**Calculated effective hole mass and volume per atom for crystals that contain phosphorus**

We use VASP with r2SCAN to calculate the effective hole mass and volume per atom of 16 crystals that contain phosphorus. The table shows the results.

```
crystal	structure	hole mass (mₑ)	volume per atom (Å³)
Ga5As3P2	Imm2	0.2	21.69
Zn2Ge2AsP3	C2	0.2	20.50
AlInAsP	Pm	0.2	24.18
CaZn2P2	P-3m1	0.2	19.03
Al3InSbAsP2	Pm	0.2	24.45
AlGa4In3P8	Pm	0.2	22.25
B12BiSb2As3P6	Pm	0.3	13.75
Al4GaSb2AsP2	C2	0.3	24.25
Al8Ga2SbAs5P4	C2	0.3	22.43
AlGaInP3	Cm	0.3	21.99
Al8SbAs4PN2	Fmm2	0.3	19.21
Mg3P2	P-3m1	0.4	19.34
Al3As2P	Cmc2_1	0.4	22.04
Ag3PO3	R3c	0.6	13.60
AlPO4	Pnma	1.8	9.84
Rb4ZnAsP	R3m	2.0	39.67
```

The volume per atom ranges from 9.84 Å³ for AlPO4 up to 39.67 Å³ for Rb4ZnAsP. Sorting the crystals by volume per atom does not bring the effective hole mass into any clear order. Averaged over the 3 crystals that contain zinc, the volume per atom is 26.40 Å³. For the remaining crystals, the mean is 19.92 Å³.